For 8 films that contain titanium, the following table gives the surface energy and mean nearest-neighbour distance. These values come from calculations with SevenNet-l3i5+D3(BJ), carried out in SevenNet.

| crystal | crystal structure | film | surface energy (J/m²) | mean nearest-neighbour distance (Å) |
|---|---|---|---|---|
| TiO2(110) | rutile | 13.0 Å | 0.772 | 1.87 |
| MgTiO3(001) | C2/m | 6.4 Å | 0.877 | 1.91 |
| Ca2Ti2MnO8(110) | C2/m | 10.4 Å | 1.135 | 1.94 |
| Ti2GeSnO8(001) | Immm | 9.8 Å | 0.929 | 1.90 |
| ZrTiO4(100) | Pmma | 3.9 Å | 0.842 | 1.91 |
| HfTiO4(001) | P2_1 | 5.1 Å | 2.482 | 1.88 |
| MgTi2O5(001) | Cmcm | 4.9 Å | 1.443 | 1.82 |
| MgHfTiO5(001) | C2/m | 10.1 Å | 1.845 | 1.92 |

In this table, the mean nearest-neighbour distance and the surface energy show no clear relation to each other. HfTiO4(001) stands out with a surface energy of 2.482 J/m², the highest in the table, while the surface energy of TiO2(110), at 0.772 J/m², is the lowest.